# Comparison of films with (11-20) faces by surface energy and mean nearest-neighbour distance

Below are 17 films with (11-20) faces with their surface energy and mean nearest-neighbour distance, each calculated in MACE using MACE-MPA-0.

| crystal | crystal structure | film | surface energy (J/m²) | mean nearest-neighbour distance (Å) |
|---|---|---|---|---|
| MoN(11-20) | WC type | 4.3 Å | 1.99 | 2.0276 |
| MgCd2Te3(11-20) | P3m1 | 7.0 Å | 0.22 | 2.7961 |
| MgZn3O4(11-20) | P3m1 | 6.5 Å | 1.03 | 1.9335 |
| ZnHg4S5(11-20) | R3m | 4.2 Å | 0.12 | 2.4425 |
| Si6SnPb(11-20) | R3m | 8.2 Å | 0.64 | 2.4464 |
| Al4Sb2AsP(11-20) | R3m | 10.5 Å | 0.50 | 2.4848 |
| InN(11-20) | wurtzite | 5.4 Å | 1.38 | 2.1247 |
| NaNbO3(11-20) | R3c | 8.2 Å | 0.83 | 1.9759 |
| NiPd(11-20) | WC type | 9.3 Å | 1.62 | 2.4942 |
| Al4GaSb5(11-20) | R3m | 8.7 Å | 0.50 | 2.6644 |
| Y3C2I(11-20) | P-3m1 | 7.5 Å | 1.11 | 2.4839 |
| Si5C3(11-20) | R3m | 4.8 Å | 1.28 | 1.8109 |
| AuPdSn2(11-20) | P-3m1 | 8.3 Å | 0.69 | 2.7372 |
| Zn2SeS(11-20) | R3m | 3.9 Å | 0.26 | 2.3137 |
| TaWMo(11-20) | P3m1 | 6.8 Å | 3.01 | 2.7281 |
| AlCuO2(11-20) | P6_3/mmc | 5.8 Å | 1.17 | 1.8240 |
| WP(11-20) | WC type | 4.8 Å | 2.12 | 2.4581 |

No clear trend links mean nearest-neighbour distance to surface energy in this table. The crystals Si6SnPb(11-20) and WP(11-20) have nearly the same mean nearest-neighbour distance, 2.4464 Å and 2.4581 Å, but clearly different surface energies, 0.64 J/m² and 2.12 J/m².